The following minimum direct gap and Young's modulus of 6 crystals that contain hydrogen come from calculations I ran in VASP with r2SCAN.

<table>
<tr><th>crystal</th><th>minimum direct gap (eV)</th><th>Young's modulus (GPa)</th></tr>
<tr><td>Rb2PtH6 (Fm-3m)</td><td>4.400</td><td>19.9</td></tr>
<tr><td>SrH2 (Pnma)</td><td>4.341</td><td>65.3</td></tr>
<tr><td>KH (rock salt)</td><td>3.885</td><td>26.9</td></tr>
<tr><td>BaH2 (Pnma)</td><td>3.839</td><td>45.9</td></tr>
<tr><td>Al3GaH12 (R-3m)</td><td>3.773</td><td>78.2</td></tr>
<tr><td>SrAlSnH (P3m1)</td><td>1.490</td><td>82.2</td></tr>
</table>

Crystals with a larger minimum direct gap mostly have a lower Young's modulus. The tendency does not hold for SrH2 and KH. Although SrH2 has the larger minimum direct gap, 4.341 eV compared with 3.885 eV, its Young's modulus of 65.3 GPa is higher than the 26.9 GPa of KH. With minimum direct gap values of 3.839 eV and 3.773 eV, BaH2 and Al3GaH12 are almost equal in this respect, yet their Young's modulus differs clearly: 45.9 GPa against 78.2 GPa. The Young's modulus is highest for SrAlSnH and lowest for Rb2PtH6.